Films with (100) faces: surface energy and work function

Here we have 7 films with (100) faces. For each one, the surface energy and work function were calculated with PBEsol in GPAW 26.7.0.

```
crystal,crystal structure,film,surface energy (J/m²),work function (eV)
IrSi(100),Pnma,8.3 Å,2.8,5.1
TaNbRu2(100),P2/m,13.5 Å,2.6,4.5
Sc2InNi2(100),P4/mbm,7.1 Å,1.7,3.5
MgAg3(100),I4/mmm,4.1 Å,1.1,4.2
RuPb2(100),rutile,6.7 Å,0.9,4.1
Al4BSb5(100),Imm2,6.3 Å,0.7,4.9
GaSb(100),I-4m2,5.5 Å,0.3,4.4
```

Now compare the work function with the surface energy. In this table there is no clear relation between them. IrSi(100) has the highest surface energy here, 2.8 J/m². GaSb(100) has the lowest, 0.3 J/m².